## Data set of maximum zone-centre phonon frequency without LO shift and density for crystals that contain indium

For 13 crystals that contain indium, the table reports the maximum zone-centre phonon frequency without LO shift and density. These are calculated values: UPET was used with PET-OMAD-S+D3(BJ) throughout.

```
crystal        structure  max. phonon at Γ, no LO shift (cm⁻¹)  density (g/cm³)
GaIn2Sb2As          Imm2                                230.86            5.852
GaIn2As3            Imm2                                257.00            5.692
In2SeS               R3m                                269.05            5.451
In2AsP              P3m1                                310.24            5.360
Al2GaIn3Sb6           Cm                                315.02            5.430
GaIn2AsP2           Imm2                                363.77            5.092
AlInAsP              R3m                                394.68            4.397
InN          zinc blende                                468.78            7.018
Al5InP6             P3m1                                477.98            2.913
YInN2           I4_1/amd                                511.82            7.295
Sc5GaIn2N8            Cm                                665.00            5.985
Al2GaIn2N5           R3m                                805.85            5.683
InB7N8                Cm                               1457.71            2.772
```

There is no clear connection between the maximum zone-centre phonon frequency without LO shift and the density among these crystals. InN and Al5InP6 have nearly the same maximum zone-centre phonon frequency without LO shift (468.78 cm⁻¹ and 477.98 cm⁻¹), but clearly different values of the density: 7.018 g/cm³ and 2.913 g/cm³.

The 4 crystals that contain phosphorus have a mean density of 4.441 g/cm³, and the others one of 5.686 g/cm³. The density ranges from 2.772 g/cm³ for InB7N8 to 7.295 g/cm³ for YInN2. Calculations of this kind do not show whether all of these crystals can be made, and some of them exist only on paper.